### Films that contain phosphorus: electron affinity, minimum direct gap and ionisation energy

This entry collects the electron affinity, minimum direct gap and ionisation energy of 13 films that contain phosphorus. The values are results of WC calculations performed with GPAW. Before these calculations, the structures were relaxed with a different method, PBEsol.

| crystal | crystal structure | film | electron affinity (eV) | minimum direct gap (eV) | ionisation energy (eV) |
|---|---|---|---|---|---|
| Al2Ga3AsP4(010) | Cm | 5.8 Å | 5.1 | 0.68 | 5.5 |
| AlBPN(11-20) | R3m | 4.7 Å | 4.7 | 0.43 | 5.2 |
| Al2SbP(11-20) | R3m | 10.3 Å | 4.5 | 0.81 | 4.9 |
| Ga2InP3(010) | Imm2 | 11.8 Å | 4.5 | 1.44 | 5.3 |
| InP(110) | zinc blende | 18.7 Å | 4.3 | 0.90 | 5.2 |
| AlGaInP3(010) | Cm | 7.9 Å | 4.1 | 1.52 | 5.4 |
| AlP(11-20) | wurtzite | 9.7 Å | 4.0 | 1.84 | 5.8 |
| GaIn2P3(010) | Imm2 | 12.1 Å | 4.0 | 1.13 | 5.1 |
| Al2GaP3(100) | Imm2 | 3.9 Å | 3.8 | 2.20 | 5.9 |
| Ga3As2P(100) | Pmn2_1 | 4.0 Å | 3.7 | 1.81 | 5.4 |
| AlGaPN(11-20) | P3m1 | 6.9 Å | 3.7 | 1.54 | 5.2 |
| Al2GaIn2P5(010) | Cm | 4.0 Å | 3.6 | 2.14 | 5.6 |
| Li3AgPCl(11-20) | R3m | 10.6 Å | 2.9 | 1.59 | 4.4 |

The electron affinity ranges from 2.9 eV for Li3AgPCl(11-20) to 5.1 eV for Al2Ga3AsP4(010). As a rule, the minimum direct gap and the electron affinity move in opposite directions in this table, although individual crystals may depart from this. The tendency does not hold for Al2GaP3(100) and Li3AgPCl(11-20). With a minimum direct gap of 2.20 eV, Al2GaP3(100) lies above Li3AgPCl(11-20) at 1.59 eV, yet the electron affinity of Al2GaP3(100) is larger, with 3.8 eV against 2.9 eV.